### Calculated band gap, ionisation energy and electron affinity of films with (110) faces that contain sulfur

For 8 films with (110) faces that contain sulfur, the table gives band gap, ionisation energy and electron affinity. The values come from HSE06 calculations run in VASP. The structures used here had earlier been relaxed with PBEsol.

```
crystal           crystal structure                    film  band gap (eV)  ionisation energy (eV)  electron affinity (eV)
Si3SO5(110)                       –  11 Å, S at the surface            4.3                     7.9                   3.574
ZnS(110)                zinc blende                   5.7 Å            3.4                     6.7                   3.284
CdS(110)                zinc blende                   8.2 Å            2.7                     6.6                   3.865
BaS(110)                  rock salt                  11.2 Å            2.5                     4.3                   1.774
Mg5Zn5Te6S4(110)                  –  11 Å, S at the surface            2.4                     5.9                   3.526
PbSnS2(110)                  P4/mmm                   5.9 Å            2.0                     4.6                   2.591
Ga2Cu2Te3S(110)                   –   8 Å, S at the surface            1.8                     5.6                   3.754
PbS(110)                  rock salt                  12.5 Å            1.6                     4.9                   3.296
```

The largest band gap in the table belongs to Si3SO5(110), at 4.3 eV, and the smallest to PbS(110), at 1.6 eV. As a rule, the entries with a higher ionisation energy are also those with a larger band gap. The trend does not hold for Ga2Cu2Te3S(110) and BaS(110). Although the ionisation energy of Ga2Cu2Te3S(110) is higher (5.6 eV versus 4.3 eV), its band gap is smaller (1.8 eV versus 2.5 eV).